**Formation energy and lattice parameter a in crystals of space group I-42m that contain arsenic**

For 9 crystals of space group I-42m that contain arsenic, formation energy and lattice parameter a were calculated with PET-OMAD-S, using UPET. The results are collected below.

```
crystal	formation energy (eV/atom)	a (Å)
B4Sb3As	0.2897	5.113
Ga4AsP3	-0.3775	5.493
Ga4As3P	-0.3321	5.605
Ga4SbAsP2	-0.2747	5.653
Al4SbAsP2	-0.3864	5.688
In4AsP3	-0.2002	5.932
Ga4Sb3As	-0.1625	6.000
In4SbAsP2	-0.1449	6.082
Li3AsTe4	-0.4191	6.565
```

Li3AsTe4 and B4Sb3As mark the two ends of the range in lattice parameter a, with 6.565 Å and 5.113 Å. Knowing the formation energy of a crystal in this table says little about its lattice parameter a. No steady trend in lattice parameter a appears down the group: Al4SbAsP2 5.688 Å, Ga4SbAsP2 5.653 Å, In4SbAsP2 6.082 Å.